Calculations with AM05 in VASP gave effective electron mass and band gap for 16 crystals of four elements. The table collects the results. The structures used here come from an earlier relaxation with PBEsol. Unlike the other columns, the mean atomic mass follows directly from the formula.

| crystal | structure | electron mass (mₑ) | band gap (eV) | mean atomic mass (u) |
|---|---|---|---|---|
| Ba2ZrHfO6 | P4/mmm | 0.50 | 3.3 | 64.04 |
| Fe2GeSeS2 | Pc | 1.08 | 0.3 | 54.57 |
| RbLaHf2S6 | P4/mmm | 0.24 | 0.4 | 77.37 |
| CaH12I2O6 | P321 | 0.38 | 3.5 | 19.14 |
| KLiTa2O6 | R32 | 0.47 | 2.5 | 50.39 |
| MgZnSi2N4 | Pc | 0.35 | 3.6 | 25.24 |
| ScGaIn2N4 | R-3m | 0.29 | 1.2 | 50.04 |
| HfSi2GeO8 | Imm2 | 0.38 | 2.7 | 36.27 |
| Ba2CaTi3O9 | Cmmm | 0.54 | 1.7 | 40.16 |
| LaYAl2O6 | R32 | 1.30 | 4.6 | 37.78 |
| AlGa2InO6 | R3 | 0.26 | 2.7 | 37.72 |
| SiGe2SnO8 | P-1 | 0.26 | 1.9 | 35.00 |
| AlInB2P4 | Amm2 | 0.50 | 0.3 | 35.91 |
| MgCd2Te2Se | P3m1 | 0.10 | 0.7 | 97.22 |
| Na6WPbO8 | P2 | 0.69 | 1.8 | 41.06 |
| MgCd2Se2S | Cmc2_1 | 0.15 | 1.5 | 73.19 |

The effective electron mass does not follow the mean atomic mass in any clear way here. Averaged over the 3 crystals that contain magnesium, the effective electron mass is 0.20 mₑ. Averaged over the others, it is 0.53 mₑ.